Comparison of formation energy and mean nearest-neighbour distance across crystals of space group Pm

Each row gives the calculated formation energy and mean nearest-neighbour distance for one of 9 crystals of space group Pm. The calculations used PBEsol, run in VASP.

```
crystal,formation energy (eV/atom),mean nearest-neighbour distance (Å)
LaScBr4Cl2,-2.042,2.78
NaLaZnCd3P4,-0.500,2.62
In8As5P3,-0.190,2.58
MgZn2Hg2Te3S2,-0.405,2.58
Al3Ni2Cu,-0.263,2.45
TaNi2PtSi4,-0.434,2.34
Zn5HgS6,-0.693,2.33
ScGa3N4,-0.859,1.96
Ca2TeSeO6,-1.950,1.94
```

The formation energy ranges from -2.042 eV/atom for LaScBr4Cl2 to -0.190 eV/atom for In8As5P3. The mean nearest-neighbour distance and the formation energy show no evident connection here. ScGa3N4 and Ca2TeSeO6 have nearly the same mean nearest-neighbour distance, 1.96 Å and 1.94 Å, but clearly different formation energies, -0.859 eV/atom and -1.950 eV/atom.